Using CAM-B3LYP as implemented in VASP, we computed the band gaps of 12 crystals that contain oxygen. The table below summarizes these values. The calculations start from structures that had already been relaxed with r2SCAN. The mean atomic mass in the table is not a calculated result, but follows directly from the chemical formula.

```
crystal	structure	mean atomic mass (u)	band gap (eV)
MgO	rock salt	20.15	9.975
SrTiO3	P2_1/m	36.70	8.866
ZnO	wurtzite	40.69	5.616
TiSnO3	P2_1/m	42.91	6.203
Zr2N2O	I4/mmm	45.29	5.741
ZrHf2TiO8	C2/m	52.01	7.275
ZrHf2GeO8	C2/m	54.07	7.226
ZnCd2O3	Cmc2_1	56.37	4.322
ZnCd5O6	P31m	60.29	4.105
PbTiO3	P2_1/m	60.61	7.232
CdO	wurtzite	64.20	3.951
Sb2SeO2	I4/mmm	70.90	3.098
```

There is a broad tendency for the mean atomic mass to be lower in crystals whose band gap is larger. The trend does not hold for PbTiO3 and ZnO. Although the band gap of PbTiO3, 7.232 eV, is larger than that of ZnO, 5.616 eV, its mean atomic mass is higher, at 60.61 u against 40.69 u. The comparison of ZrHf2TiO8 with TiSnO3 departs from the tendency as well, since ZrHf2TiO8 has the larger band gap, 7.275 eV compared with 6.203 eV, while its mean atomic mass is higher, at 52.01 u against 42.91 u.